The table holds the mean nearest-neighbour distance and density of 12 crystals that contain scandium. All values are my own calculations with PBE, run in GPAW.

| crystal | structure | mean nearest-neighbour distance (Å) | density (g/cm³) |
|---|---|---|---|
| Sc3HfAl2Ga2 | C2/m | 2.954 | 5.5 |
| Sc3ZrGaIn | P3m1 | 2.903 | 5.2 |
| ScNbTe3 | R-3 | 2.855 | 6.3 |
| ScZrPd4 | F-43m | 2.801 | 8.9 |
| ScVAl2Sb2 | F222 | 2.794 | 5.7 |
| ScSnSe2I | I-4m2 | 2.778 | 4.4 |
| ScGe | Cmcm | 2.702 | 5.1 |
| Ba2ScNbO6 | Fm-3m | 2.207 | 5.9 |
| Ca2ScNbO6 | I4/m | 2.091 | 4.1 |
| Y2ScAlO6 | P-6m2 | 2.028 | 4.5 |
| ScInSiGeO7 | P1 | 1.778 | 4.4 |
| LaScSi2O7 | C2 | 1.755 | 4.0 |

Crystals with a higher density mostly have a larger mean nearest-neighbour distance as well, though not without exceptions. ScZrPd4 does not fit this: its density is higher than that of Sc3HfAl2Ga2 (8.9 g/cm³ against 5.5 g/cm³), yet its mean nearest-neighbour distance is smaller (2.801 Å against 2.954 Å). Averaged over the 5 crystals that contain oxygen, the density is 4.6 g/cm³. For the rest it is 5.9 g/cm³. Of all entries, ScZrPd4 comes out with the highest density (8.9 g/cm³), while LaScSi2O7 has the lowest (4.0 g/cm³).